### Comparison of densities of states near the Fermi level across crystals of space group P-4m2

This table collects the densities of states near the Fermi level of 9 crystals of space group P-4m2. The values come from PBE calculations carried out in SIESTA 5.4.2. Mean atomic masses are taken from the formulas, not from the calculations.

| crystal | DOS within 0.2 eV of the Fermi level (states/eV per atom) | mean atomic mass (u) |
|---|---|---|
| Li2CuS2 | 0.59 | 28.31 |
| TiTaO4 | 0.70 | 48.80 |
| Mn3Ga2Fe3C2 | 0.74 | 49.58 |
| Y3Si2F | 0.76 | 56.98 |
| Ga2Fe3Mo3C2 | 0.80 | 61.89 |
| SiGe2Sn | 0.02 | 73.01 |
| MnFe3CoPt3 | 0.65 | 108.33 |
| Fe2Co3Au3 | 0.80 | 109.92 |
| La2CuIrSb4 | 0.63 | 127.58 |

No clear relation between mean atomic mass and density of states near the Fermi level is apparent in this table. Dividing the table by whether the crystals contain iron gives 4 crystals with a mean density of states near the Fermi level of 0.75 states/eV per atom and a remainder with a mean of 0.54 states/eV per atom.

Some of these crystals exist only on paper. Calculations of this kind do not show which of them can be made.